The values of formation energy and Fermi velocity in this table are calculated, not measured. They come from PBEsol runs in Quantum ESPRESSO for 15 crystals of space group Cmmm. The mean atomic mass is not a calculated result. It follows from the formula.

\begin{tabular}{lrrr}
\hline
crystal & formation energy (eV/atom) & mean atomic mass (u) & mean Fermi velocity (×10⁵ m/s) \\
\hline
CoNiPt2 & -0.06 & 126.95 & 3.077 \\
Ti2SiGe & -0.58 & 49.11 & 3.749 \\
AuPt3 & 0.04 & 195.55 & 3.963 \\
NbCo2Mo & -0.01 & 76.68 & 4.119 \\
TiNbSi2 & -0.51 & 49.24 & 4.232 \\
NbRu & -0.06 & 96.99 & 4.491 \\
TiW3 & -0.04 & 149.85 & 4.750 \\
TaNb & 0.00 & 136.93 & 5.448 \\
NiCu3 & 0.05 & 62.33 & 5.469 \\
Nb2WMo & -0.07 & 116.40 & 6.968 \\
AlW & 0.02 & 105.41 & 7.205 \\
AlTl & 0.28 & 115.68 & 13.505 \\
AlGe & 0.15 & 49.81 & 13.795 \\
AlSi & 0.20 & 27.53 & 13.795 \\
AlIn & 0.19 & 70.90 & 14.449 \\
\hline
\end{tabular}

Of all entries, AlIn shows the highest Fermi velocity (14.449 ×10⁵ m/s). The lowest Fermi velocity belongs to CoNiPt2 (3.077 ×10⁵ m/s). Where the formation energy is higher, the Fermi velocity is mostly higher too. AuPt3 and Nb2WMo do not fit the tendency. The formation energy is 0.04 eV/atom for AuPt3 and −0.07 eV/atom for Nb2WMo. The Fermi velocity is 3.963 ×10⁵ m/s for AuPt3 and 6.968 ×10⁵ m/s for Nb2WMo, so the Fermi velocity of AuPt3 is lower. The mean Fermi velocity is 12.550 ×10⁵ m/s for the 5 crystals that contain aluminium. It is 4.627 ×10⁵ m/s for the remaining ones.